This table contains calculated values of formation energy and Debye temperature for 12 crystals that contain iridium. All calculations were done in MACE using MACE-MPA-0.

```
crystal,structure,formation energy (eV/atom),elastic Debye temperature (K)
NiCuIr2,I4/mmm,0.15,347
CuIr,P3m1,0.09,344
Ni2CuIr,I4/mmm,0.03,393
Mn6NiIr,P-6m2,-0.11,455
Mn5ZnIr2,Amm2,-0.11,343
Ta3Ir,Pm-3n,-0.46,303
CoIrSi2,P2_1,-0.60,467
Ni2PtIrSi4,Pm,-0.60,400
PdIrSi2,Pmc2_1,-0.62,369
La2AgIrSb2,R3m,-0.77,188
HfIr3,Cu3Au type,-0.80,365
Al3CoIr2,P-3m1,-0.83,432
```

No clear relation between the Debye temperature and the formation energy can be seen in this table. NiCuIr2 has the highest formation energy (0.15 eV/atom) and Al3CoIr2 the lowest (-0.83 eV/atom). The 3 crystals that contain copper have a mean formation energy of 0.09 eV/atom. For the others, the mean is -0.54 eV/atom.